# A table of surface energy, ionisation energy and minimum direct gap for films that contain lithium

For this exercise we took 15 films that contain lithium and calculated their surface energy, ionisation energy and minimum direct gap with r2SCAN, using the unnamed plane-wave code. The results are in the table.

| crystal | crystal structure | film | surface energy (J/m²) | ionisation energy (eV) | minimum direct gap (eV) |
|---|---|---|---|---|---|
| Li2ClF(11-20) | P3m1 | 7.1 Å | 0.068 | 7.6 | 6.384 |
| Li2SiO3(110) | Cmc2_1 | 13.7 Å | 1.696 | 7.1 | 5.327 |
| Na2LiRh3O6(010) | C2/m | 14.1 Å | 2.023 | 3.6 | 0.230 |
| LiNbO3(11-20) | R3c | 5.2 Å | 1.082 | 7.1 | 3.918 |
| LiSiNO(100) | Pca2_1 | 10.5 Å | 1.759 | 6.2 | 4.234 |
| LiCuS(101) | P4_2/mmc | 12.7 Å | 0.315 | 3.6 | 1.257 |
| LiTaO3(11-20) | R3c | 5.2 Å | 1.195 | 6.6 | 4.440 |
| Li2MgZrO4(100) | I-4m2 | 6.3 Å | 1.082 | 5.3 | 3.446 |
| Li2PdO2(010) | Immm | 3.8 Å | 0.720 | 3.9 | 2.051 |
| LiF(110) | rock salt | 21.3 Å | 0.935 | 7.6 | 6.960 |
| Li2HCl(11-20) | R-3m | 5.0 Å | 0.416 | 5.3 | 4.011 |
| LiCl(110) | rock salt | 8.9 Å | 0.402 | 7.0 | 5.798 |
| Li2TaSbO6(11-20) | R-3 | 5.2 Å | 1.176 | 6.9 | 3.354 |
| Li5NCl2(11-20) | R-3m | 7.2 Å | 0.511 | 3.6 | 2.029 |
| NaLiCl2(11-20) | R-3m | 9.4 Å | 0.360 | 6.7 | 5.448 |

As a rule, a higher ionisation energy went along with a larger minimum direct gap in this table. The rule was a tendency, and it had exceptions. The trend did not hold for every pair. LiNbO3(11-20) had the higher ionisation energy (7.1 eV against 6.7 eV), yet its minimum direct gap (3.918 eV) was smaller than that of NaLiCl2(11-20) (5.448 eV). The largest minimum direct gap in the table belonged to LiF(110), with 6.960 eV, and the smallest to Na2LiRh3O6(010), with 0.230 eV.